## A table of band gaps for crystals that contain nitrogen

We begin with a table of 7 crystals that contain nitrogen and their band gaps. The values come from calculations with WC, carried out in Quantum ESPRESSO 7.5. Before these calculations, the structures had been relaxed with another method, PBEsol. The mean atomic mass follows from the formula alone, so it is not among the calculated results. It should be kept in mind that these calculations say nothing about whether every crystal here can be made. Some are known only as calculated structures.

```
crystal	structure	mean atomic mass (u)	band gap (eV)
Al5GaN6	P31m	24.06	3.6
KCSN	Pbcm	24.29	3.9
GaAl3N4	I-42m	25.84	3.3
Sc2Al2GaInN6	Cm	34.37	2.3
Ge3N4	P6_3/m	39.13	1.9
V3Al2MoN2	P3m1	41.34	0.0
Hf2Ti3TaN6	Cm	63.80	0.0
```

Crystals with a larger band gap tend to have a lower mean atomic mass. KCSN and Al5GaN6 are one example that goes against this tendency. KCSN has the larger band gap (3.9 eV against 3.6 eV), but its mean atomic mass is higher: 24.29 u against 24.06 u.